Entries: 10 point defects in crystals that contain aluminium. Columns: gap between filled and empty levels and maximum atomic spin moment, as calculated with r2SCAN in the unnamed plane-wave code. These calculations use structures previously relaxed with PBEsol.

```
crystal     crystal structure                                                                   defect  gap between filled and empty levels (eV)  max. spin moment of an atom (μB)
Al6Sb3As2P               P3m1                               Sb vacancy (site 2 of 3), cell of 47 atoms                                      0.00                             0.122
TaVAl2O8                   Cm                                O vacancy (site 7 of 8), cell of 35 atoms                                      0.30                             0.927
YAlIn2O6                   R3                                                                   25% Ce                                      0.00                             0.833
Al2GaInN4                  Cm                               Ga vacancy (site 1 of 2), cell of 31 atoms                                      0.00                             0.538
AlGaCu2O4                C2/m  Cu vacancy, +2.4% biaxial strain in the (10-10) plane, cell of 31 atoms                                      0.00                             0.190
AlGa3In4N8                 Cm                               In vacancy (site 1 of 4), cell of 31 atoms                                      0.04                             0.599
Al4As3P                  Amm2                              Al vacancy (next to 4 As), cell of 63 atoms                                      0.20                             0.250
AlGaO3                     Cm                                               Cd-doped, cell of 30 atoms                                      0.00                             0.218
AlGa2SbP2                Imm2     Pb-doped, −2.25% biaxial strain in the (001) plane, cell of 30 atoms                                      0.00                             0.079
AlInBAs3                 Imm2                                        Al interstitial, cell of 31 atoms                                      0.28                             0.053
```

- The maximum atomic spin moment spans 0.053 μB (the Al interstitial in AlInBAs3) to 0.927 μB (the O vacancy in TaVAl2O8).
- Across these entries the gap between filled and empty levels and the maximum atomic spin moment vary without a clear pattern between them.
- Averaged over the 3 crystals that contain arsenic, the maximum atomic spin moment is 0.142 μB, against 0.483 μB for the remaining ones.